GPAW 26.7.0 calculations with PBE supplied the density of states near the Fermi level, formation energy and Fermi velocity of the 7 crystals of space group P4/mmm tabulated below.

```json
[
  {"crystal": "ZrTaCN", "DOS within 0.2 eV of the Fermi level (states/eV per atom)": 0.33, "formation energy (eV/atom)": -1.03, "mean Fermi velocity (×10⁵ m/s)": 8.718},
  {"crystal": "HfTaC2", "DOS within 0.2 eV of the Fermi level (states/eV per atom)": 0.27, "formation energy (eV/atom)": -0.83, "mean Fermi velocity (×10⁵ m/s)": 7.866},
  {"crystal": "CuScO2", "DOS within 0.2 eV of the Fermi level (states/eV per atom)": 0.31, "formation energy (eV/atom)": -1.76, "mean Fermi velocity (×10⁵ m/s)": 5.025},
  {"crystal": "TiPdSi2", "DOS within 0.2 eV of the Fermi level (states/eV per atom)": 0.50, "formation energy (eV/atom)": -0.50, "mean Fermi velocity (×10⁵ m/s)": 4.325},
  {"crystal": "ZrRu2W", "DOS within 0.2 eV of the Fermi level (states/eV per atom)": 1.01, "formation energy (eV/atom)": -0.16, "mean Fermi velocity (×10⁵ m/s)": 3.354},
  {"crystal": "Sc2ZnSn", "DOS within 0.2 eV of the Fermi level (states/eV per atom)": 0.62, "formation energy (eV/atom)": -0.45, "mean Fermi velocity (×10⁵ m/s)": 3.162},
  {"crystal": "TiCuRu2", "DOS within 0.2 eV of the Fermi level (states/eV per atom)": 1.16, "formation energy (eV/atom)": -0.16, "mean Fermi velocity (×10⁵ m/s)": 2.732}
]
```

In most cases, a crystal whose formation energy is higher also has a higher density of states near the Fermi level. Compared with ZrTaCN, HfTaC2 has a higher formation energy, -0.83 eV/atom against -1.03 eV/atom. Even so, its density of states near the Fermi level of 0.27 states/eV per atom is lower than that of ZrTaCN, 0.33 states/eV per atom.